## Calculated lattice thermal conductivity at 300 K and minimum optical phonon frequency for a set of crystals of space group I-42m that contain selenium

The table below collects the lattice thermal conductivity at 300 K and minimum optical phonon frequency of 8 crystals of space group I-42m that contain selenium, all of which were calculated at the r2SCAN level with the unnamed code.

```
crystal     lattice thermal conductivity at 300 K (W/(m K))  min. optical phonon at Γ (cm⁻¹)
Cu2AgSbSe4                                             1.39                               30
CdAg2SnSe4                                             0.72                               27
TlCd2AgSe4                                             2.21                               33
Zn2AlAgSe4                                             3.38                               46
Cu2AgAsSe4                                             1.17                               24
CdAg2SiSe4                                             0.54                               27
GaCd2AgSe4                                             2.06                               33
AlCd2AgSe4                                             2.06                               34
```

- In most of these crystals a higher lattice thermal conductivity at 300 K is matched by a higher minimum optical phonon frequency, although this holds as a tendency rather than a rule.
- One pair that goes against it is TlCd2AgSe4 and AlCd2AgSe4. Although TlCd2AgSe4 has the higher lattice thermal conductivity at 300 K, 2.21 W/(m K) compared with 2.06 W/(m K), its minimum optical phonon frequency of 33 cm⁻¹ is lower than the 34 cm⁻¹ of AlCd2AgSe4.
- At one end of the range of minimum optical phonon frequencies stands Zn2AlAgSe4 with 46 cm⁻¹, at the other Cu2AgAsSe4 with 24 cm⁻¹.